### Crystals of space group P2_1/c: band gaps

Listed here are 10 crystals of space group P2_1/c with their band gaps, calculated with HSE06@PBE in GPAW 26.7.0. The structures used here had been relaxed with r2SCAN. Unlike the other columns, the mean atomic mass comes from the formula, not from the calculations.

| crystal | mean atomic mass (u) | band gap (eV) |
|---|---|---|
| NaHSeO4 | 23.9 | 5.782 |
| ZrO2 | 41.1 | 5.576 |
| LuYAl2O6 | 41.4 | 4.662 |
| ZrGeO4 | 38.0 | 4.398 |
| NbGaO4 | 37.8 | 3.876 |
| K2SnBr6 | 75.1 | 2.863 |
| Ge2O3 | 38.7 | 2.839 |
| K2GeBr6 | 70.0 | 2.007 |
| CaBiO3 | 59.4 | 1.504 |
| Rb2SnI6 | 116.8 | 1.370 |

- The band gap tends to fall as the mean atomic mass rises.
- ZrO2 and NbGaO4 go against this tendency. The mean atomic mass of ZrO2 is higher (41.1 u against 37.8 u), yet its band gap is larger (5.576 eV against 3.876 eV).
- The band gap is largest for NaHSeO4 and smallest for Rb2SnI6.
- Averaged over the 7 crystals that contain oxygen, the band gap is 4.091 eV. The other crystals average 2.080 eV.